This page collects the lattice parameter b, effective hole mass and lattice parameter a of 10 crystals of space group Immm that contain nitrogen, as calculated with PBEsol in Quantum ESPRESSO 7.5. No calculation is needed for the mean atomic mass, which is fixed by the chemical formula.

| crystal | mean atomic mass (u) | b (Å) | hole mass (mₑ) | a (Å) |
|---|---|---|---|---|
| Hf2TeN2 | 102.5 | 4.1013 | 0.65 | 3.6814 |
| Hf2SeN2 | 92.8 | 4.1090 | 0.37 | 3.5608 |
| ScIn2N3 | 52.8 | 4.6323 | 0.42 | 3.2497 |
| Sc4InN5 | 36.5 | 4.5035 | 0.47 | 3.1927 |
| GaIn2N3 | 56.9 | 4.5537 | 0.64 | 3.1794 |
| Sc2GaN3 | 33.6 | 4.4591 | 0.44 | 3.1071 |
| Sc2AlN3 | 26.5 | 4.4096 | 0.40 | 3.0575 |
| Sc3Al2N5 | 25.9 | 4.3789 | 0.41 | 3.0317 |
| AlGa2N3 | 34.7 | 4.1673 | 0.59 | 2.9470 |
| Al2GaN3 | 27.6 | 4.1059 | 0.72 | 2.9041 |

In this set, Al2GaN3 has the smallest lattice parameter a, at 2.9041 Å, and Hf2TeN2 the largest lattice parameter a, at 3.6814 Å. Crystals with a higher mean atomic mass mostly show a larger lattice parameter a as well, with some exceptions.

Comparing AlGa2N3 and Sc2AlN3 shows an exception. The mean atomic mass is higher for AlGa2N3 (34.7 u) than for Sc2AlN3 (26.5 u). The lattice parameter a, however, is smaller for AlGa2N3 (2.9470 Å) than for Sc2AlN3 (3.0575 Å). Taking only the 4 crystals that contain aluminium, the mean lattice parameter a is 2.9851 Å. For the others it is 3.3285 Å.